## Crystals of two elements: calculated density and volume per atom

For 9 crystals of two elements I computed density and volume per atom at the PBE level in VASP 6.6.1. The table gives the values. The column with the mean atomic mass comes from the formulas, not from the calculations.

```
crystal           density (g/cm³)  mean atomic mass (u)  volume per atom (Å³)
Cs2Se (Pnma)                4.082                 114.9                  46.7
SnSe2 (P6_222)              3.543                  92.2                  43.2
PbCl2 (rutile)              4.463                  92.7                  34.5
La7Ni3 (P6_3mc)             6.650                 114.8                  28.7
NbSb2 (C2/m)                8.085                 112.1                  23.0
ScTa (Pmmn)                 9.115                 113.0                  20.6
MgTa (CsCl type)            9.149                 102.6                  18.6
V3As (Pm-3n)                7.136                  56.9                  13.2
OsO2 (rutile)              11.216                  74.1                  11.0
```

The volume per atom and the density tend to move in opposite directions: a larger volume per atom usually comes with a lower density. This does not hold for ScTa and V3As. Although ScTa has the larger volume per atom (20.6 Å³ against 13.2 Å³), its density of 9.115 g/cm³ is higher than that of V3As, 7.136 g/cm³.

The mean atomic mass of ScTa is 113.0 u, that of V3As is 56.9 u. Because density is this mass divided by the volume per atom, the heavier atoms of ScTa make it the denser crystal, even though its volume per atom is larger. The highest density in the table belongs to OsO2 (11.216 g/cm³), the lowest to SnSe2 (3.543 g/cm³).